The Young's modulus and effective electron mass of 16 crystals that contain aluminium were calculated with r2SCAN by means of the unnamed code. The values are reported in the table below.

| crystal | structure | Young's modulus (GPa) | electron mass (mₑ) |
|---|---|---|---|
| Sc2AlGaN4 | Cm | 347.5 | 0.43 |
| LuYAl2O6 | Imm2 | 280.2 | 0.80 |
| BaTaAlPbO6 | F-43m | 261.2 | 0.47 |
| Al6AsN5 | P31m | 261.2 | 0.28 |
| LuAlGa2O6 | R3 | 237.4 | 0.33 |
| AlGaIn2O6 | P-6m2 | 236.2 | 0.26 |
| ZrTiAl4O10 | Amm2 | 229.5 | 3.89 |
| ZrAl2O5 | Cmcm | 201.7 | 1.45 |
| ScAlIn2O6 | P-6m2 | 200.3 | 0.30 |
| AlGa3B2P6 | Cm | 179.9 | 0.37 |
| Al3Ga2InP6 | P31m | 123.3 | 0.31 |
| AlGaInP3 | P3m1 | 115.5 | 0.15 |
| AlGa2Sb2As | P3m1 | 93.4 | 0.09 |
| Al3In3SbAs3P2 | P31m | 89.4 | 0.10 |
| Al4GeSb2Se | I-42m | 84.3 | 0.17 |
| AlGa2Sb3 | I-4m2 | 84.2 | 0.05 |

The highest Young's modulus in the table is found for Sc2AlGaN4 (347.5 GPa), and the lowest Young's modulus for AlGa2Sb3 (84.2 GPa). The effective electron mass and the Young's modulus are broadly related in the same sense, a larger effective electron mass usually going with a higher Young's modulus. An exception is provided by ZrAl2O5 and Al6AsN5. The effective electron mass is larger for ZrAl2O5, at 1.45 mₑ compared with 0.28 mₑ, yet the Young's modulus of ZrAl2O5 is lower, at 201.7 GPa compared with 261.2 GPa.